## Density of states near the Fermi level and net spin moment per atom across crystals that contain manganese

We run PW91 calculations in VASP on 11 crystals that contain manganese and collect their density of states near the Fermi level and net spin moment per atom in the table below. We take the crystal structures as relaxed beforehand with PBE, and compute everything here on top of them. The formula alone fixes the mean atomic mass, so that column needs no calculation.

| crystal | structure | DOS within 0.2 eV of the Fermi level (states/eV per atom) | mean atomic mass (u) | net moment per atom (μB) |
|---|---|---|---|---|
| MnCrB8 | C2/m | 0.2 | 19.34 | 0.1 |
| Sc2MnS4Cl2 | I4/mmm | 0.5 | 38.22 | 0.3 |
| MnRuO3 | R3c | 0.4 | 40.80 | 0.6 |
| V3Mn3Ga2N2 | P-4m2 | 0.9 | 48.51 | 0.4 |
| NbMnP2 | P-3m1 | 0.6 | 52.45 | 0.5 |
| TiMnCo2 | Heusler | 0.5 | 55.17 | 1.2 |
| MnFeNi6 | P4/mmm | 0.8 | 57.87 | 1.2 |
| MnFeCo6 | Fm-3m | 1.6 | 58.05 | 1.6 |
| TaMnP2 | P-3m1 | 0.6 | 74.46 | 0.5 |
| MnFeNi3Pt3 | P4mm | 0.8 | 109.01 | 1.2 |
| MnNi3Pt3Ru | P4mm | 1.4 | 114.67 | 0.8 |

If we compare any two crystals, the one with the higher mean atomic mass most often has the larger net spin moment per atom as well. Not every pair follows it. TaMnP2 has a mean atomic mass of 74.46 u and TiMnCo2 one of 55.17 u, but the net spin moment per atom of TaMnP2 is 0.5 μB, which is smaller than the 1.2 μB of TiMnCo2. Of all these crystals, MnCrB8 shows the smallest net spin moment per atom at 0.1 μB, while MnFeCo6 reaches 1.6 μB, the largest net spin moment per atom here. Averaging the net spin moment per atom over the 3 crystals that contain iron gives 1.3 μB. Over the remaining crystals it gives 0.6 μB.